This table records the Fermi velocity, volume per atom and formation energy calculated for 12 crystals of space group R-3m. VASP 6.6.1 was used with AM05 throughout. No calculation was needed for the mean atomic mass, which followed from the formula.

| crystal | mean Fermi velocity (×10⁵ m/s) | volume per atom (Å³) | mean atomic mass (u) | formation energy (eV/atom) |
|---|---|---|---|---|
| CoCu3 | 4.184 | 11.1 | 62.39 | 0.08 |
| V2AlC | 2.494 | 11.9 | 35.22 | −0.47 |
| AlCu | 8.788 | 13.3 | 45.26 | −0.11 |
| Ti2AlC | 3.926 | 13.7 | 33.68 | −0.69 |
| AlPd | 9.684 | 14.4 | 66.70 | −0.73 |
| Nb2AlC | 4.134 | 14.6 | 56.20 | −0.44 |
| TiPd | 3.247 | 15.2 | 77.14 | −0.36 |
| AuPd | 4.889 | 15.7 | 151.69 | −0.06 |
| AuPt | 6.345 | 15.8 | 196.03 | 0.03 |
| AlAg | 9.072 | 16.1 | 67.43 | −0.07 |
| Hf2AlC | 5.511 | 16.2 | 98.99 | −0.69 |
| AlAu | 10.267 | 16.4 | 111.98 | −0.30 |

Of the crystals in the table, AlAu had the largest volume per atom, at 16.4 Å³, and CoCu3 the smallest, at 11.1 Å³. Where the mean atomic mass was higher, the volume per atom was usually larger too.

CoCu3 and Ti2AlC went against this. With a mean atomic mass of 62.39 u, CoCu3 exceeded Ti2AlC, at 33.68 u, yet the volume per atom of CoCu3 was 11.1 Å³ and thus smaller than the 13.7 Å³ of Ti2AlC. Another exception concerned AuPd and AlAg. Although AuPd had the higher mean atomic mass, at 151.69 u against 67.43 u, its volume per atom was smaller, at 15.7 Å³ against 16.1 Å³ for AlAg.